This table gives 10 crystals of space group Pa-3 that contain tellurium with their density and lattice parameter a, calculated in VASP with r2SCAN. Mean atomic mass is not a calculated result. It follows from the formula.

| crystal | density (g/cm³) | a (Å) | mean atomic mass (u) |
|---|---|---|---|
| TiTe2 | 6.055 | 6.9274 | 101 |
| VTe2 | 6.492 | 6.7914 | 102 |
| NiTe2 | 7.965 | 6.3970 | 105 |
| ZrTe2 | 6.264 | 7.1616 | 115 |
| RuTe2 | 8.861 | 6.4399 | 119 |
| RhTe2 | 8.660 | 6.5003 | 119 |
| PdTe2 | 8.105 | 6.6671 | 121 |
| SnTe2 | 5.649 | 7.6041 | 125 |
| HfTe2 | 8.062 | 7.0960 | 145 |
| IrTe2 | 10.790 | 6.5062 | 149 |

SnTe2 has the largest lattice parameter a at 7.6041 Å. NiTe2 has the smallest lattice parameter a at 6.3970 Å. Density tends to be lower where lattice parameter a is larger. One exception: the lattice parameter a of IrTe2 is larger than that of NiTe2, 6.5062 Å against 6.3970 Å, yet its density, 10.790 g/cm³, is higher than 7.965 g/cm³. Similar lattice parameter a, different density: RhTe2 at 6.5003 Å and 8.660 g/cm³, IrTe2 at 6.5062 Å and 10.790 g/cm³. TiTe2 6.9274 Å, ZrTe2 7.1616 Å, HfTe2 7.0960 Å: going down the group, lattice parameter a shows no steady trend.